Band gap and volume per atom of crystals of space group P-43m

With r2SCAN+D4 in VASP 6.6.1, the band gap and volume per atom were calculated for 6 crystals of space group P-43m. The results are listed in the table. The column of mean atomic mass comes from the formula, not from the calculations.

| crystal | band gap (eV) | volume per atom (Å³) | mean atomic mass (u) |
|---|---|---|---|
| MgHg3Te4 | 0.38 | 34.6 | 142 |
| Hg4Se3S | 0.00 | 28.4 | 134 |
| Cd4Se3S | 1.14 | 27.8 | 90 |
| Ga4SbP3 | 0.75 | 21.9 | 62 |
| AlIn3N4 | 0.89 | 14.0 | 53 |
| Al3InN4 | 3.10 | 11.5 | 31 |

On the whole, the band gap is smaller in crystals whose mean atomic mass is higher. The trend is not without exceptions. One exception is MgHg3Te4 compared with Hg4Se3S: MgHg3Te4 has the higher mean atomic mass of the two (142 u against 134 u), yet its band gap is larger (0.38 eV against 0.00 eV).